The table below lists the mean nearest-neighbour distance and work function of 9 films that contain niobium, calculated with PBE in the unnamed plane-wave code.

```
crystal           crystal structure    film  mean nearest-neighbour distance (Å)  work function (eV)
TaNb3AsP3(010)                   Cm   6.7 Å                               2.4719                 4.7
NbMoAs2(10-10)                P-3m1  11.5 Å                               2.5329                 4.6
NbMo(010)                      Cmmm   9.1 Å                               2.7209                 4.5
Nb2AlC(10-10)              P6_3/mmc   5.4 Å                               2.2926                 4.3
Nb3CN2(11-20)                 P-6m2   9.0 Å                               2.1513                 4.0
TiTa2NbC4(11-20)                R3m   4.7 Å                               2.1531                 4.0
HfNbN2(010)                    C2/m   6.1 Å                               2.1052                 3.9
TiNb3C2N2(11-20)              P-6m2   4.6 Å                               2.0232                 3.8
Nb3VC2(11-20)                  P3m1   7.7 Å                               2.0748                 3.4
```

A larger work function mostly goes together with a larger mean nearest-neighbour distance in this table. Exceptions exist, such as TaNb3AsP3(010) compared with NbMo(010). The work function of TaNb3AsP3(010) (4.7 eV) is larger than that of NbMo(010) (4.5 eV), but its mean nearest-neighbour distance (2.4719 Å) is smaller than 2.7209 Å. In terms of mean nearest-neighbour distance, NbMo(010) comes out on top with 2.7209 Å, and TiNb3C2N2(11-20) at the bottom with 2.0232 Å.